**Crystals of 5 elements, with calculated density, formation energy, band gap and mean nearest-neighbour distance**

Values of density, formation energy, band gap and mean nearest-neighbour distance for 7 crystals of 5 elements. They were calculated in Quantum ESPRESSO 7.5 with rev-vdW-DF2.

| crystal | structure | density (g/cm³) | formation energy (eV/atom) | band gap (eV) | mean nearest-neighbour distance (Å) |
|---|---|---|---|---|---|
| ReWMo2P4I4 | Pm | 7.47 | -0.0516 | 0.00 | 2.523 |
| NbW2Mo3Se6S6 | P-62m | 6.75 | -0.8665 | 0.00 | 2.480 |
| NbReWMoS8 | Pmm2 | 6.31 | -0.9310 | 0.00 | 2.411 |
| TaNbWMoSe8 | Pmm2 | 7.69 | -0.7203 | 0.00 | 2.568 |
| Ge3PbTe2SeS | Pm | 6.19 | -0.2412 | 0.26 | 2.620 |
| Ge3SnTeSeS2 | Pm | 5.12 | -0.3094 | 0.36 | 2.531 |
| Bi4Sb4Te5SeS6 | Pm | 6.45 | -0.3204 | 0.46 | 2.913 |

Mean nearest-neighbour distance ranges from 2.411 Å for NbReWMoS8 to 2.913 Å for Bi4Sb4Te5SeS6. There is a tendency here. Crystals with a larger mean nearest-neighbour distance usually have a larger band gap.

Compare TaNbWMoSe8 with Ge3SnTeSeS2. TaNbWMoSe8 has the larger mean nearest-neighbour distance (2.568 Å against 2.531 Å), but its band gap is smaller (0.00 eV against 0.36 eV). For ReWMo2P4I4 and Ge3SnTeSeS2, the mean nearest-neighbour distance is close (2.523 Å, 2.531 Å). The band gap is 0.00 eV for ReWMo2P4I4 and 0.36 eV for Ge3SnTeSeS2.